**Crystals that contain lead: volume per atom, transverse speed of sound and formation energy**

For 7 crystals that contain lead, volume per atom, transverse speed of sound and formation energy were calculated with PBEsol in VASP 6.6.1 and are tabulated below.

```
crystal    structure  volume per atom (Å³)  transverse speed of sound (km/s)  formation energy (eV/atom)
CaZr2PbO6       Amm2                 13.76                              3.07                       -2.95
Sc3PbSe4       Pm-3m                 22.02                              2.44                       -1.22
Pb3SeS2       I4/mmm                 26.62                              2.00                       -0.54
Pb5Se3S2      I4/mmm                 27.36                              1.96                       -0.54
Pb4TeSe2S     P4/mmm                 29.09                              1.88                       -0.47
Pb2TeSe       P4/mmm                 31.02                              1.83                       -0.42
CdPb3Te4       Pm-3m                 31.85                              1.72                       -0.32
```

Extremes of transverse speed of sound: CaZr2PbO6 at 3.07 km/s and CdPb3Te4 at 1.72 km/s. The order of the crystals by transverse speed of sound is that by volume per atom, reversed in full. Crystals that contain tellurium (3 in total) average 1.81 km/s in transverse speed of sound, the others 2.37 km/s.